### Crystals of space group C2/m, calculated Poisson's ratio, maximum zone-centre phonon frequency without LO shift, Debye temperature and formation energy

Calculated values of Poisson's ratio, maximum zone-centre phonon frequency without LO shift, Debye temperature and formation energy are given below for 7 crystals of space group C2/m. All calculations used PET-OMat-S and were run in UPET.

| crystal | Poisson's ratio | max. phonon at Γ, no LO shift (cm⁻¹) | elastic Debye temperature (K) | formation energy (eV/atom) |
|---|---|---|---|---|
| CoCu2 | 0.3248 | 272.79 | 389.15 | 0.121 |
| Co7Rh | 0.2729 | 256.45 | 451.16 | 0.036 |
| GeBiSbTe4 | 0.3507 | 168.19 | 128.70 | 0.003 |
| AgHgPd2 | 0.3679 | 183.10 | 212.50 | -0.079 |
| Co2NiRuSi8 | 0.3608 | 363.99 | 428.55 | -0.389 |
| NbMo5N6 | 0.2455 | 587.75 | 730.88 | -0.560 |
| V3CN2 | 0.2652 | 693.15 | 833.92 | -0.853 |

On the whole, crystals with a higher maximum zone-centre phonon frequency without LO shift have a lower formation energy. This does not hold for every pair. CoCu2 has the higher maximum zone-centre phonon frequency without LO shift (272.79 cm⁻¹ against 168.19 cm⁻¹ for GeBiSbTe4), yet its formation energy is higher: 0.121 eV/atom against 0.003 eV/atom. The highest formation energy belongs to CoCu2 (0.121 eV/atom) and the lowest to V3CN2 (-0.853 eV/atom).